Density and volume per atom of crystals of two elements

The table below lists the density and volume per atom of 11 crystals of two elements, calculated with RPBE in SIESTA. The mean atomic mass in the table is not a result of the calculations but follows directly from the formula.

```
crystal	structure	mean atomic mass (u)	density (g/cm³)	volume per atom (Å³)
Ca2Si	antifluorite	36.08	1.90	31.58
Ti2N	rutile	36.58	4.78	12.72
AlNi	CsCl type	42.84	5.75	12.37
SrSi2	I4_1/amd	47.93	3.34	23.82
ZrC	WC type	51.62	6.19	13.85
Si2Sn	P3m1	58.29	3.70	26.13
ZrP	P6_3/mmc	61.10	5.35	18.96
WC	WC type	97.93	15.26	10.65
KBa3	P6_3/mmc	112.77	3.08	60.82
RbBa3	P6_3/mmc	124.36	3.26	63.30
Rb5Au3	P3m1	127.28	3.83	55.25
```

- In terms of volume per atom, RbBa3 comes out on top with 63.30 Å³, and WC at the bottom with 10.65 Å³.
- Where a crystal has a larger volume per atom than another, its density is in most cases lower.
- A counterexample is given by RbBa3 and Ca2Si. Although RbBa3 has the larger volume per atom (63.30 Å³ against 31.58 Å³), a higher density is obtained for it (3.26 g/cm³ against 1.90 g/cm³).
- The higher density of RbBa3 compared with Ca2Si is due to its heavier atoms (124.36 u on average, against 36.08 u). This outweighs the larger volume per atom of RbBa3, because density is mean atomic mass over volume per atom.